This file holds mean nearest-neighbour distance and band gap for 10 crystals of space group Cm. The values come from PBEsol calculations run in the unnamed code. Unlike the other values, the mean atomic mass does not come from the calculations. It is fixed by the formula.

```
crystal         mean nearest-neighbour distance (Å)  mean atomic mass (u)  band gap (eV)
Sc5InO9                                      2.0678                    32          3.332
ZnBe2CdSe4                                   2.2981                    64          1.824
B2PN                                         1.6821                    17          1.823
MgZn3O4                                      1.9666                    36          1.250
AlGa3In2P6                                   2.3214                    54          0.505
ScGe2Sb3Te4Se4                               2.7265                    99          0.184
Zr3W3C5                                      2.1189                    80          0.000
Ga3InSb2AsP                                  2.4840                    84          0.000
GaIn7Sb7As                                   2.7328                   113          0.000
Si4Ge6SnPb                                   2.4356                    73          0.000
```

The 3 crystals that contain antimony have a mean band gap of 0.061 eV. The others have a mean of 1.248 eV. As a rule of thumb, a higher mean atomic mass comes with a smaller band gap in this table. Some crystals do not follow it. The trend does not hold for ScGe2Sb3Te4Se4 and Si4Ge6SnPb. Mean atomic mass: 99 u for ScGe2Sb3Te4Se4, 73 u for Si4Ge6SnPb. Band gap: 0.184 eV for ScGe2Sb3Te4Se4, 0.000 eV for Si4Ge6SnPb. So ScGe2Sb3Te4Se4 has the higher mean atomic mass, but its band gap is larger. ZnBe2CdSe4 and MgZn3O4 are another exception. ZnBe2CdSe4 has the higher mean atomic mass (64 u against 36 u), but its band gap is larger: 1.824 eV against 1.250 eV.